# Calculated formation energy and mean nearest-neighbour distance of crystals that contain tantalum

For 12 crystals that contain tantalum, the formation energy and mean nearest-neighbour distance were calculated with PET-OMat-S using UPET, and the results are given in the table. No calculation is required for the mean atomic mass, which is determined by the formula.

```
crystal           structure  formation energy (eV/atom)  mean nearest-neighbour distance (Å)  mean atomic mass (u)
Ta4Mo2SiCN4            Imm2                     -0.4932                                2.087                 84.32
Ta2CoW              Heusler                     -0.0626                                2.741                151.17
Sc2TaNbN4             P-6m2                     -1.6855                                2.217                 52.47
TaNbAs4                P2/m                     -0.4454                                2.639                 95.59
TiTaMo2Si4             Pmm2                     -0.3235                                2.566                 66.63
Ta3NbGe4Bi2Sb2         I4mm                     -0.0943                                2.799                132.31
Ta3Al2W3C4            P-3m1                     -0.2692                                2.269                 99.70
TaAl2Pt              Pmc2_1                     -0.4565                                2.745                107.50
TaGe2                I4/mmm                     -0.1695                                2.772                108.74
Ta2Nb5C7               C2/m                     -0.5587                                2.227                 65.04
TaV2            cubic Laves                     -0.1238                                2.668                 94.28
Ta2ZnSn                Pmmm                      0.1436                                2.842                136.50
```

A broad positive relation between mean nearest-neighbour distance and mean atomic mass is seen: the crystals with a larger mean nearest-neighbour distance mostly show a higher mean atomic mass. An exception to this tendency is provided by Ta3NbGe4Bi2Sb2 and Ta2CoW: Ta3NbGe4Bi2Sb2 has the larger mean nearest-neighbour distance of the two (2.799 Å against 2.741 Å), yet its mean atomic mass (132.31 u) is lower than that of Ta2CoW (151.17 u). Nearly matching mean nearest-neighbour distances (2.741 Å and 2.745 Å) are found for Ta2CoW and TaAl2Pt, yet their mean atomic masses of 151.17 u and 107.50 u are clearly distinct.